# Density and median optical transition energy across crystals that contain hydrogen

So we have 7 crystals that contain hydrogen. For each, the table shows the density and median optical transition energy, calculated with r2SCAN. The code was VASP 6.6.1.

\begin{tabular}{lrr}
\hline
crystal & density (g/cm³) & median optical transition energy (eV) \\
\hline
CaHF (P4/nmm) & 2.477 & 9.64 \\
CaHF (P4\_222) & 2.482 & 9.29 \\
Ca4H7F (P-43m) & 1.938 & 7.15 \\
Ca4H3F5 (P-43m) & 2.664 & 10.48 \\
CaH2 (fluorite) & 1.755 & 6.74 \\
CaHF (half-Heusler) & 2.486 & 9.30 \\
CaHF (P-43m) & 2.478 & 9.38 \\
\hline
\end{tabular}

Which crystal has the highest median optical transition energy? That's Ca4H3F5, at 10.48 eV. The lowest belongs to CaH2, at 6.74 eV. Put the median optical transition energy next to the density. Mostly, when one goes up, so does the other. The trend isn't perfect. Compare CaHF (P4/nmm) with CaHF (P4_222). Median optical transition energy: 9.64 eV and 9.29 eV. Density: 2.477 g/cm³ and 2.482 g/cm³. So CaHF (P4/nmm) has the higher median optical transition energy, but its density is lower.